For 8 crystals that contain calcium, the table shows the Debye temperature, elastic constant C33 and elastic constant C13. These were obtained from PBE calculations in VASP.

| crystal | structure | elastic Debye temperature (K) | C33 (GPa) | C13 (GPa) |
|---|---|---|---|---|
| K2Ca2BiAs | P4mm | 170 | 31 | 13.2 |
| CaMg2Sb2 | P-3m1 | 280 | 67 | 20.9 |
| CaPbS2 | P4/mmm | 283 | 125 | 20.4 |
| Ca6SbPCl6 | P4/mmm | 329 | 82 | 12.4 |
| CaLiMg2 | P4/mmm | 371 | 40 | 20.0 |
| CaGa2P2 | P6_3/mmc | 418 | 121 | 30.4 |
| SrCa2F6 | I4/mmm | 427 | 142 | 41.1 |
| CaCuO2 | P4/mmm | 528 | 179 | 27.6 |

The Debye temperature and the elastic constant C33 tend to rise together. Where the Debye temperature is higher, the elastic constant C33 is mostly higher too. The tendency fails for CaLiMg2 and CaPbS2. Of the two, CaLiMg2 has the higher Debye temperature, with 371 K against 283 K. But the elastic constant C33 of CaLiMg2 is lower: 40 GPa against 125 GPa. The Debye temperature of CaCuO2 is 528 K, the highest in the table. The Debye temperature of K2Ca2BiAs is 170 K, the lowest.